## Volume per atom and density of states near the Fermi level of crystals of three elements

The table lists volume per atom and density of states near the Fermi level for 18 crystals of three elements, calculated with RPBE in VASP 6.6.1.

| crystal | volume per atom (Å³) | DOS within 0.2 eV of the Fermi level (states/eV per atom) |
|---|---|---|
| HfWO4 (P4/mmm) | 10.6 | 0.791 |
| TaNbN2 (Pmma) | 11.0 | 0.192 |
| TaNbN2 (Pmm2) | 11.2 | 0.056 |
| Co3InN (Pm-3m) | 11.7 | 0.556 |
| HfTaC2 (P-6m2) | 12.0 | 0.546 |
| TaSiC2 (R3m) | 12.6 | 0.390 |
| AlCu2Ru (F-43m) | 13.3 | 0.399 |
| Ta3WC2 (P3m1) | 13.8 | 0.311 |
| CdCu2O3 (P3m1) | 13.9 | 0.788 |
| TaNbC (P3m1) | 14.3 | 0.284 |
| Ti2AuPt (P4/mmm) | 16.6 | 1.328 |
| LaFe2Si2 (I4/mmm) | 16.6 | 0.716 |
| Si5SnC2 (Cm) | 16.9 | 0.074 |
| Ti2CdN2 (P4mm) | 17.2 | 0.542 |
| HfWS8 (P422) | 19.8 | 0.313 |
| TaGe2Sb (R3m) | 21.8 | 0.656 |
| AgSbSe2 (P4/mmm) | 24.8 | 0.302 |
| Ge2SnPb (R3m) | 33.0 | 0.141 |

No clear link between volume per atom and density of states near the Fermi level appears in these data. Density of states near the Fermi level ranges from 0.056 states/eV per atom for TaNbN2 (Pmm2) to 1.328 states/eV per atom for Ti2AuPt.